In this section we look at 11 crystals of four elements, whose mean nearest-neighbour distance and bulk modulus were calculated with SevenNet-l3i5 in SevenNet and are given in the table below. The column for the mean atomic mass requires no calculation, as it is given by the formula of each crystal.

```
crystal      structure  mean nearest-neighbour distance (Å)  mean atomic mass (u)  bulk modulus (GPa)
Cd4Te2SeS       P4/mmm                               2.8743                 102.0                  58
Nb3AlGa2N8          Pm                               1.9371                  39.8                  89
Ba2NbInO6       P4/mmm                               2.2152                  57.8                 128
Sc2CuSiN4        P-6m2                               1.9327                  29.7                 147
Ga3InCd2O8        R-3m                               2.0728                  48.3                 149
Co3PdSi3Ge          Pm                               2.3160                  55.0                 159
Hf2NiPt5Si8         Pm                               2.4607                 101.0                 159
TiCoIrSi2         Cmme                               2.3846                  71.0                 196
ScAlGa2N4           Cm                               2.0778                  33.4                 207
Hf2NbAlN4        I-4m2                               2.1429                  66.6                 269
Ta3VCN3           P3m1                               2.1833                  81.0                 327
```

Of the crystals in the table, Ta3VCN3 has the highest bulk modulus, 327 GPa, and Cd4Te2SeS the lowest, 58 GPa. Comparing the bulk modulus with the mean atomic mass, we find no clear pattern connecting the two for these crystals. For the 5 crystals that contain nitrogen, the mean bulk modulus is 208 GPa, and for all the others it is 142 GPa.